SCAN+rVV10 calculations in VASP supply the effective electron mass and band gap for the 8 crystals of three elements of this table. The geometries used here had been relaxed with HSE06.

```
crystal   structure  electron mass (mₑ)  band gap (eV)
Sr2MgSb2     Cmc2_1                0.30          1.174
Ba2MgAs2     Cmc2_1                0.43          1.186
MgHgS2           Cm                0.19          1.358
Si3GeC2      Cmc2_1                0.30          1.367
Ca2PtO4        Pbam                0.92          1.517
Bi2SeO6        Ccce                0.47          2.591
YVO4       I4_1/amd                1.15          3.384
MgCN2          R-3m                0.92          4.377
```

- Where the band gap is larger, the effective electron mass is usually larger as well.
- Compared with Sr2MgSb2, MgHgS2 has the larger band gap (1.358 eV against 1.174 eV) and still the smaller effective electron mass (0.19 mₑ against 0.30 mₑ).
- At 4.377 eV, the band gap of MgCN2 is the largest in the table. That of Sr2MgSb2, at 1.174 eV, is the smallest.